## Calculated density, Fermi velocity and volume per atom of crystals of space group P-6m2

The values of density, Fermi velocity and volume per atom in this table are calculated, not measured. They come from SCAN runs in VASP for 16 crystals of space group P-6m2.

| crystal | density (g/cm³) | mean Fermi velocity (×10⁵ m/s) | volume per atom (Å³) |
|---|---|---|---|
| TaWN2 | 15.7 | 5.808 | 10.393 |
| NiIrRu2 | 14.8 | 4.436 | 12.678 |
| Ta2CN | 14.7 | 4.234 | 10.982 |
| NiPtRu2 | 14.6 | 3.388 | 12.975 |
| Co3Ir | 13.2 | 3.433 | 11.583 |
| TaRuN2 | 12.3 | 2.649 | 10.473 |
| Co3Rh | 10.1 | 3.839 | 11.526 |
| Co3Pd | 10.0 | 3.885 | 11.809 |
| Ni2SbAs | 8.5 | 6.583 | 15.327 |
| TiWSi2 | 8.1 | 4.774 | 14.671 |
| Li2CdPb | 6.4 | 9.080 | 21.800 |
| InBiS2 | 5.6 | 4.137 | 28.716 |
| TiNbSi2 | 5.3 | 6.485 | 15.385 |
| ZnCdAsCl | 4.9 | 4.120 | 24.512 |
| InAgPCl | 4.7 | 5.562 | 25.309 |
| Li2CdGe | 4.5 | 8.463 | 18.444 |

The density tends to fall as the volume per atom rises. Some crystals do not follow this. Compare NiIrRu2 with TaRuN2. The volume per atom of NiIrRu2 is larger, at 12.678 Å³ versus 10.473 Å³. Its density, at 14.8 g/cm³ versus 12.3 g/cm³, is higher all the same. NiIrRu2 is denser than TaRuN2 although its atoms take up more room. The reason is atomic mass. The atoms of NiIrRu2 weigh 113.26 u on average, those of TaRuN2 77.51 u. Since density is mass over volume per atom, the heavier atoms outweigh the extra volume. Averaged over the 3 crystals that contain cadmium, the volume per atom is 21.585 Å³. Averaged over all others, it is 14.756 Å³.